Calculations with PBE in VASP 6.6.1 gave the density and volume per atom of 9 crystals of three elements. The table shows the results. The mean atomic mass is set by the formula of each crystal. The calculations do not affect it. With PBE, volumes tend to be slightly too large. The densities are then slightly too low.

```
crystal   structure  density (g/cm³)  volume per atom (Å³)  mean atomic mass (u)
LuYIn2      Heusler              7.9                  26.0                   123
EuCo2Ge2     I4/mmm              8.2                  16.7                    83
MgSnSe2        R-3m              5.1                  24.6                    75
TaNb2N3       P-6m2             10.3                  10.9                    68
Zr2CoP       P2_1/m              6.8                  16.7                    68
Mg6CdSn      P4/mmm              3.5                  22.4                    47
Co2CS        Pmn2_1              6.1                  11.1                    40
ZrGeO4       P4/mmm              6.0                  10.5                    38
SiGe2C3        P3m1              5.0                  11.6                    35
```

The volume per atom is largest for LuYIn2, at 26.0 Å³. It is smallest for ZrGeO4, at 10.5 Å³. Crystals with a higher mean atomic mass mostly have a larger volume per atom as well. TaNb2N3 and SiGe2C3 go against this trend. TaNb2N3 has the higher mean atomic mass of the two, 68 u against 35 u. Yet its volume per atom is smaller: 10.9 Å³ against 11.6 Å³. Among these crystals, 3 contain germanium. Their mean volume per atom is 12.9 Å³. For the rest it is 18.6 Å³.